For 7 crystals of space group P4/mmm that contain nitrogen, the elastic constant C33, maximum zone-centre phonon frequency without LO shift and c-axis thermal expansion coefficient at 300 K were calculated with PBEsol, using VASP 6.6.1, and the results are collected in the following table.

```
crystal  C33 (GPa)  max. phonon at Γ, no LO shift (cm⁻¹)  c-axis thermal expansion coefficient at 300 K (×10⁻⁶/K)
GaAlN2       398.0                                641.54                                                      9.1
ScAlN2       404.7                                630.41                                                     13.6
Zr2CN        541.3                                522.32                                                      5.9
Hf2CN        607.2                                555.05                                                      5.7
Hf3TiN4      623.6                                655.31                                                      5.3
ZrHf3N4      629.6                                549.99                                                      5.6
HfTaCN       665.8                                615.63                                                      6.4
```

At one end of the range lies Hf3TiN4, whose maximum zone-centre phonon frequency without LO shift of 655.31 cm⁻¹ is the highest in the table. At the other end lies Zr2CN, with 522.32 cm⁻¹. No clear relation between the elastic constant C33 and the maximum zone-centre phonon frequency without LO shift can be seen in this table. If the crystals that contain carbon are taken separately, 3 in number, their mean maximum zone-centre phonon frequency without LO shift is found to be 564.33 cm⁻¹, compared with 619.31 cm⁻¹ for the remainder.